# Crystals that contain platinum: volume per atom, formation energy and density

For 8 crystals that contain platinum I have computed the volume per atom, formation energy and density with r2SCAN, using VASP 6.6.1. The results are collected in the table below. Note that only the mean atomic mass is not calculated here: it is determined by the formula.

```
crystal                volume per atom (Å³)  formation energy (eV/atom)  density (g/cm³)  mean atomic mass (u)
Co6NiPt (P-6m2)                       11.36                      -0.071             11.1                  75.9
GaPt6Pb (P4/mmm)                      16.11                      -0.298             18.7                 180.9
CaCu2Pt3 (Cmmm)                       16.73                      -0.506             12.5                 125.4
PtSb2 (Pa-3)                          22.90                      -0.541             10.6                 146.2
NiPt3Si4 (Cm)                         14.30                      -0.639             11.0                  94.5
Ti4PdPt3Si2Sn2 (Cmm2)                 18.26                      -0.896              8.9                  98.1
ZnPtO2 (R-3m)                         11.42                      -0.944             10.6                  73.1
LaGaPt (P-62m)                        21.67                      -1.123             10.3                 134.6
```

No crystal in the table exceeds GaPt6Pb in density (18.7 g/cm³), and none falls below Ti4PdPt3Si2Sn2 (8.9 g/cm³). On the whole, crystals with a higher formation energy also have a higher density, although the rule is not without exceptions. Consider Co6NiPt and GaPt6Pb. The formation energy is -0.071 eV/atom for Co6NiPt and -0.298 eV/atom for GaPt6Pb, so Co6NiPt has the higher formation energy. Its density, however, is lower: 11.1 g/cm³, as against 18.7 g/cm³.